# Comparing crystals that contain iron by degree of spin polarisation near the Fermi level and formation energy

The table below lists the degree of spin polarisation near the Fermi level and formation energy of 11 crystals that contain iron, all calculated with PBEsol in VASP.

```
crystal	degree of spin polarisation (%)	formation energy (eV/atom)
KLaTaFeO6 (P4mm)	53.06	-2.592
FeSi (NiAs type)	13.60	-0.461
FeCo (P4/nmm)	25.05	0.055
Sr2FeCuO6 (Fm-3m)	37.27	-1.792
Fe3Co3Pt2 (P-4m2)	42.66	-0.074
MgFePb2O4 (Pmmm)	65.89	-1.289
Fe2CoNi (I4/mmm)	29.11	0.006
FeNi2Si (Heusler)	47.67	-0.335
MnFeNi5Ru (Pmm2)	0.18	-0.008
MnFe3Pd2Pt2 (Pmmm)	40.75	-0.056
Ca2FeTeO6 (Fm-3m)	94.35	-1.911
```

The degree of spin polarisation near the Fermi level spans the range from 0.18 % for MnFeNi5Ru to 94.35 % for Ca2FeTeO6. The degree of spin polarisation near the Fermi level and the formation energy pull in opposite directions for most of these crystals, a higher degree of spin polarisation near the Fermi level generally coming with a lower formation energy. The comparison of FeNi2Si with Sr2FeCuO6 goes against the trend. With 47.67 % to 37.27 %, FeNi2Si has the higher degree of spin polarisation near the Fermi level, but with -0.335 eV/atom to -1.792 eV/atom, its formation energy is the higher of the two. Another pair that goes against the trend is MnFe3Pd2Pt2 and FeSi. Although MnFe3Pd2Pt2 has a higher degree of spin polarisation near the Fermi level (40.75 %, against 13.60 % for FeSi), its formation energy is higher: -0.056 eV/atom as opposed to -0.461 eV/atom. The 4 crystals that contain oxygen have a mean degree of spin polarisation near the Fermi level of 62.64 %, against 28.43 % for the rest.